**Results for crystals of space group P-6m2: Fermi velocity and density of states near the Fermi level**

For 14 crystals of space group P-6m2, the Fermi velocity and density of states near the Fermi level were calculated with WC using FLEUR MaX-R8.1, and the table gives the results. All calculations use structures previously relaxed with PBEsol. The mean atomic mass comes from the chemical formula, not from the calculations.

| crystal | mean Fermi velocity (×10⁵ m/s) | mean atomic mass (u) | DOS within 0.2 eV of the Fermi level (states/eV per atom) |
|---|---|---|---|
| Fe2GeP | 2.2 | 53.8 | 0.9 |
| Cu3Ru | 4.5 | 72.9 | 0.8 |
| ZrRuN2 | 2.8 | 55.1 | 0.7 |
| CoCu3 | 4.4 | 62.4 | 0.6 |
| HfMoN2 | 2.9 | 75.6 | 0.6 |
| TiMoN2 | 2.7 | 43.0 | 0.6 |
| ZrMoN2 | 2.6 | 53.8 | 0.5 |
| VWN2 | 4.4 | 65.7 | 0.5 |
| MgCuSe2 | 3.8 | 61.4 | 0.4 |
| Cu2AuSn | 9.6 | 110.7 | 0.4 |
| BaCdPt | 5.7 | 148.3 | 0.4 |
| W2SiC | 4.9 | 101.9 | 0.3 |
| NbAlC2 | 4.1 | 36.0 | 0.3 |
| TiWN2 | 2.4 | 64.9 | 0.2 |

The mean atomic mass and the Fermi velocity mostly rise together across the table. Compare TiWN2 with NbAlC2: the mean atomic mass is 64.9 u against 36.0 u, while the Fermi velocity is 2.4 ×10⁵ m/s against 4.1 ×10⁵ m/s, so TiWN2 has the lower Fermi velocity despite the higher mean atomic mass.